We calculated the Young's modulus, elastic constant C11, elastic constant C44 and density of 15 crystals that contain tellurium with PET-OMat-S as implemented in UPET 0.3.1, and the values are collected in the table.

\begin{tabular}{lrrrr}
\hline
crystal & Young's modulus (GPa) & C11 (GPa) & C44 (GPa) & density (g/cm³) \\
\hline
Mn3HgTe4 (P-3m1) & 20.1 & 39.73 & 4.3 & 6.8 \\
Ga2CoTe4 (P-42m) & 37.0 & 42.64 & 18.9 & 5.5 \\
MgTe (R3m) & 29.4 & 48.48 & 9.4 & 3.7 \\
MgMnTe2 (P3m1) & 31.2 & 53.77 & 10.0 & 4.2 \\
GaAgTe2 (I-42d) & 41.8 & 54.67 & 21.5 & 5.7 \\
Be2CdHgTe4 (P3m1) & 47.6 & 62.86 & 15.6 & 6.0 \\
Mg4As2Te (P-6m2) & 26.1 & 65.11 & 3.7 & 2.9 \\
SnSb2Te2Se2 (R-3m) & 44.3 & 67.31 & 25.9 & 6.3 \\
Zn3HgTe3Se (R3m) & 48.1 & 68.21 & 16.7 & 6.0 \\
HfPdTe4 (P-3m1) & 32.5 & 68.82 & 8.0 & 7.6 \\
Sn5TeSe2S2 (R-3m) & 57.8 & 77.08 & 38.8 & 5.7 \\
ZnCr2Te4 (spinel) & 57.4 & 78.81 & 22.8 & 6.0 \\
CrTe (rock salt) & 68.3 & 126.64 & 16.3 & 6.3 \\
Ba2MnTeO6 (Fm-3m) & 152.3 & 171.15 & 73.8 & 6.3 \\
Co3TeO6 (R3) & 147.8 & 247.75 & 47.2 & 6.0 \\
\hline
\end{tabular}

The elastic constant C11 was highest for Co3TeO6 (247.75 GPa) and lowest for Mn3HgTe4 (39.73 GPa). The Young's modulus tended to be higher where the elastic constant C11 was higher, with some exceptions. An exception was Mg4As2Te, whose elastic constant C11 of 65.11 GPa exceeded the 42.64 GPa of Ga2CoTe4, while its Young's modulus of 26.1 GPa was lower than the 37.0 GPa of Ga2CoTe4. The calculations say nothing about whether each of these crystals can be prepared. Some have only been proposed in theory.